**Calculated formation energy, mean nearest-neighbour distance and density of crystals of space group P-3m1**

The formation energy, mean nearest-neighbour distance and density of 16 crystals of space group P-3m1 are listed below. They were computed with MACE 0.3.16, using MACE-MPA-0. The mean atomic mass is not a result of the calculations. It follows from the formula.

| crystal | formation energy (eV/atom) | mean nearest-neighbour distance (Å) | density (g/cm³) | mean atomic mass (u) |
|---|---|---|---|---|
| Ti2CN4 | −0.88 | 1.64 | 3.635 | 23.4 |
| La2YAl3O9 | −3.42 | 2.04 | 6.045 | 39.4 |
| Al3CoNi2 | −0.63 | 2.48 | 5.990 | 42.9 |
| Ti2MnFe9N3 | −0.21 | 2.04 | 7.167 | 46.4 |
| TiZnAg2O4 | −1.43 | 2.05 | 6.369 | 49.1 |
| Y2CuAgO4 | −2.46 | 2.04 | 5.183 | 51.7 |
| ScInAg2O4 | −1.80 | 2.13 | 6.138 | 54.9 |
| MgNb2Pb3O9 | −2.18 | 2.15 | 7.890 | 65.0 |
| Cu3IBr2 | −0.13 | 2.76 | 6.226 | 79.6 |
| ZrHf2CN2 | −1.56 | 2.29 | 11.213 | 81.4 |
| EuZn2As2 | −0.70 | 2.66 | 6.506 | 86.5 |
| Al3Pt2 | −0.99 | 2.52 | 9.682 | 94.2 |
| NbMo2 | −0.08 | 2.77 | 9.577 | 94.9 |
| AlAuSe2 | −0.27 | 2.68 | 7.670 | 95.5 |
| IrMo | −0.06 | 2.66 | 16.054 | 144.1 |
| RhIr | 0.05 | 2.71 | 17.178 | 147.6 |

Most crystals with a larger mean nearest-neighbour distance also have a higher mean atomic mass. The rule is not strict. Cu3IBr2 and IrMo go against this tendency. The mean nearest-neighbour distance of Cu3IBr2 is larger, 2.76 Å against 2.66 Å. Yet its mean atomic mass is lower, 79.6 u against 144.1 u. At the top of the range in mean nearest-neighbour distance stands NbMo2, with 2.77 Å. At the bottom stands Ti2CN4, with 1.64 Å. The mean nearest-neighbour distance is almost equal for Al3CoNi2 (2.48 Å) and Al3Pt2 (2.52 Å). The mean atomic mass, however, is 42.9 u for Al3CoNi2 and 94.2 u for Al3Pt2. These results say nothing about whether each crystal can be made. Some have so far only been described on paper.